Change in volume per atom, distance to the site's neighbours and density of states near the Fermi level of antimony-doped crystals

The table lists the change in volume per atom, distance to the site's neighbours and density of states near the Fermi level of 8 antimony-doped crystals. All values were calculated with r2SCAN+SOC in the unnamed plane-wave code.

\begin{tabular}{lrrrrr}
\hline
crystal & crystal structure & defect & change in volume (\%) & mean distance to neighbours (Å) & DOS within 0.4 eV of the Fermi level (states/eV per atom) \\
\hline
Ag & P6\_3/mmc & Sb-doped, cell of 36 atoms & 1.1 & 2.9612 & 0.27 \\
YSi2 & I4\_1/amd & Sb-doped, cell of 54 atoms & 1.9 & 2.6567 & 0.39 \\
AgPtBi2 & P-3m1 & Sb-doped, cell of 36 atoms & -0.5 & 2.8359 & 0.38 \\
V3Ge & Pm-3n & Sb-doped, cell of 32 atoms & 1.4 & 2.7256 & 1.14 \\
FeSi & CsCl type & Sb-doped, cell of 32 atoms & 3.2 & 2.4489 & 0.65 \\
WSi2 & I4/mmm & Sb-doped, cell of 48 atoms & 2.4 & 2.7613 & 0.24 \\
Cr3Si & Pm-3n & Sb-doped, cell of 32 atoms & 3.0 & 2.6950 & 0.70 \\
NbS & NiAs type & Sb-doped, cell of 48 atoms & 1.9 & 2.6604 & 0.61 \\
\hline
\end{tabular}

The distance to the site's neighbours is largest for Sb-doped Ag, with 2.9612 Å. It is smallest for Sb-doped FeSi, with 2.4489 Å. In this table, the change in volume per atom tends to be smaller where the distance to the site's neighbours is larger. Sb-doped Cr3Si has a larger distance to the site's neighbours than Sb-doped YSi2, at 2.6950 Å against 2.6567 Å. Yet its change in volume per atom is larger, at 3.0 % against 1.9 %. Split the table into the 4 crystals that contain silicon and the rest. The mean distance to the site's neighbours is 2.6405 Å for the first group and 2.7958 Å for the second.